Aluminium vacancies: maximum shift of a host atom, density of states near the Fermi level, outward shift of the neighbours and defect formation energy

Below you'll find maximum shift of a host atom, density of states near the Fermi level, outward shift of the neighbours and defect formation energy for 12 aluminium vacancies. These are calculated values (PBE, run in the unnamed plane-wave code).

```
crystal      crystal structure                                                                  defect  max. shift of a host atom (Å)  DOS within 0.4 eV of the Fermi level (states/eV per atom)  mean outward shift of neighbours (Å)  defect formation energy (eV)
AlBSb2                     R3m                                            Al vacancy, cell of 27 atoms                          0.419                                                       0.20                                  -0.3                          0.66
Al3NiCu2                  P2/m                    Al vacancy (next to 6 Cu and 2 Ni), cell of 23 atoms                          0.388                                                       0.27                                  -0.2                          0.96
Al4Ni3                    C2/m                              Al vacancy (site 1 of 2), cell of 34 atoms                          0.160                                                       0.52                                  -0.1                          2.35
Zn2Al5                    C2/m                   Al vacancy (next to 10 Al and 2 Zn), cell of 34 atoms                          0.094                                                       0.38                                  -0.1                          0.52
Al4Cu3                    C2/m                    Al vacancy (next to 7 Al and 5 Cu), cell of 34 atoms                          0.269                                                       0.35                                   0.0                          0.56
Al2Mo                   P4/mmm  Al vacancy, +0.75% biaxial strain in the (001) plane, cell of 47 atoms                          0.032                                                       0.52                                   0.0                          3.22
Al5NiPt2Ru2               P4mm              Al vacancy (next to 6 Al, 4 Pt and 4 Ru), cell of 39 atoms                          0.073                                                       0.50                                   0.0                          2.98
Hf4AlN3               P6_3/mmc                                            Al vacancy, cell of 47 atoms                          0.056                                                       0.32                                   0.0                          3.30
Nb6AlSiC4                P-6m2                                            Al vacancy, cell of 47 atoms                          0.072                                                       0.41                                   0.0                          2.78
Zr2Al                   I4/mcm                                            Al vacancy, cell of 23 atoms                          0.031                                                       1.10                                   0.0                          2.22
Al2RuB6                   R-3m                                            Al vacancy, cell of 35 atoms                          0.221                                                       0.25                                   0.0                         -1.57
Al2Ga2AsN3                  Cm                              Al vacancy (next to 4 N), cell of 31 atoms                          0.879                                                       0.20                                   0.5                          4.34
```

Crystals with a larger maximum shift of a host atom mostly have a lower density of states near the Fermi level, though not in every case. One exception is the Al vacancy in Al4Ni3 compared with the Al vacancy in Hf4AlN3: the maximum shift of a host atom of the Al vacancy in Al4Ni3 is larger (0.160 Å against 0.056 Å), but its density of states near the Fermi level is higher, at 0.52 states/eV per atom against 0.32 states/eV per atom. Defect energies are for neutral defects, with atoms exchanged with the pure elements.